# Ionisation energy, minimum direct gap and electron affinity of films that contain carbon

Using GPAW with LDA, we calculated the ionisation energy, minimum direct gap and electron affinity for 10 films that contain carbon. The table shows what came out.

\begin{tabular}{lrrrrr}
\hline
crystal & crystal structure & film & ionisation energy (eV) & minimum direct gap (eV) & electron affinity (eV) \\
\hline
Ge3C(11-20) & P3m1 & 8.9 Å & 4.830 & 0.2 & 4.612 \\
GeSn2C(11-20) & R3m & 3.9 Å & 4.756 & 0.6 & 4.270 \\
Si2GeC(100) & Pmn2\_1 & 10.1 Å & 5.063 & 0.7 & 4.780 \\
Si2Ge3C(100) & Imm2 & 3.6 Å & 5.203 & 1.1 & 4.388 \\
Si2Ge2SnC(100) & Imm2 & 3.8 Å & 5.146 & 1.2 & 4.323 \\
HfSiC2(11-20) & P3m1 & 10.0 Å & 4.054 & 1.3 & 2.726 \\
SiC(110) & zinc blende & 9.2 Å, H-capped & 5.259 & 1.9 & 3.312 \\
Al2CO(11-20) & P-6m2 & 3.4 Å & 5.727 & 2.5 & 3.543 \\
CO2(100) & P4\_12\_12 & 4.0 Å & 8.098 & 4.5 & 3.644 \\
NaCNO(11-20) & R3m & 6.9 Å & 6.465 & 4.6 & 1.908 \\
\hline
\end{tabular}

- Of the crystals in the table, CO2(100) has the highest ionisation energy, at 8.098 eV, and HfSiC2(11-20) has the lowest ionisation energy, at 4.054 eV.
- On the whole, the minimum direct gap goes up with the ionisation energy: where the ionisation energy is higher, the minimum direct gap tends to be larger too.
- The tendency does not hold everywhere. Compare Si2GeC(100) and HfSiC2(11-20): the ionisation energy is 5.063 eV for Si2GeC(100) and 4.054 eV for HfSiC2(11-20), while the minimum direct gap is 0.7 eV for Si2GeC(100) and 1.3 eV for HfSiC2(11-20), so the minimum direct gap of Si2GeC(100) is smaller.
- The 3 crystals that contain oxygen have a mean ionisation energy of 6.763 eV, the others one of 4.902 eV.